The following values of maximum gap near the Fermi level, maximum shift of a host atom and defect formation energy were obtained by calculation for 7 point defects in crystals that contain magnesium. All calculations used PBEsol as implemented in the unnamed code.

| crystal | crystal structure | defect | max. gap near the Fermi level (eV) | max. shift of a host atom (Å) | defect formation energy (eV) |
|---|---|---|---|---|---|
| MgZnO2 | P-4m2 | O vacancy, cell of 31 atoms | 2.078 | 0.2 | 4.8 |
| Mg2ZnCdO4 | P3m1 | Zn interstitial, cell of 33 atoms | 0.479 | 1.3 | 2.0 |
| MgZnSe2 | R-3m | Se interstitial, cell of 29 atoms | 1.180 | 1.1 | 1.6 |
| MgSnO2 | P2_1/m | Sn interstitial, cell of 33 atoms | 0.549 | 1.8 | 2.4 |
| Mg2Pd3O8 | P6_3mc | Mg vacancy (6-fold site), cell of 25 atoms | 0.762 | 1.2 | 7.4 |
| Mg2AsI | P3m1 | I vacancy, −0.75% biaxial strain in the (0001) plane, cell of 35 atoms | 1.130 | 0.7 | 3.4 |
| MgZnSiO4 | Imma | O interstitial, cell of 29 atoms | 2.988 | 1.1 | 1.5 |

A larger maximum gap near the Fermi level mostly goes together with a smaller maximum shift of a host atom in this table. Compared with the I vacancy in Mg2AsI, the O interstitial in MgZnSiO4 has a larger maximum gap near the Fermi level, 2.988 eV against 1.130 eV. Its maximum shift of a host atom, however, is larger: 1.1 Å against 0.7 Å. Of all entries, the O interstitial in MgZnSiO4 has the largest maximum gap near the Fermi level (2.988 eV) and the Zn interstitial in Mg2ZnCdO4 the smallest (0.479 eV). The mean maximum gap near the Fermi level is 1.681 eV among the 4 crystals that contain zinc and 0.814 eV among the remainder.

All defects are taken as neutral. Their energies are given for exchange of atoms with the pure elements.